### Net spin moment per atom outside the frozen 4f shells and formation energy of crystals of space group I4/mmm that contain iron

Below are 11 crystals of space group I4/mmm that contain iron. The net spin moment per atom outside the frozen 4f shells and formation energy shown for them are PBE results from VASP 6.6.1.

```
crystal,"net moment per atom, without frozen 4f (μB)",formation energy (eV/atom)
LaTm4Fe10Si10,0.00,-0.661
Er12In3Fe2,0.03,-0.233
Tm12Mg2V2Fe,0.05,0.087
TbFeB2C2,0.06,-0.123
Tb12Cd3Fe2,0.07,-0.119
SmTbFe2B8,0.22,-0.506
ErAl8Fe4,0.41,-0.429
DyAl8Fe4,0.41,-0.429
TbAl8Fe4,0.41,-0.427
Er2Mn17Fe4,0.72,0.242
TbAl4Fe8,1.18,-0.226
```

Does the formation energy follow the net spin moment per atom outside the frozen 4f shells? In this table, not in any clear way. In the table, TbAl4Fe8 has the largest net spin moment per atom outside the frozen 4f shells. That value is 1.18 μB. At the other end sits LaTm4Fe10Si10, with 0.00 μB. Now split the table. 4 crystals contain aluminium. Their mean net spin moment per atom outside the frozen 4f shells is 0.60 μB. The others average 0.16 μB.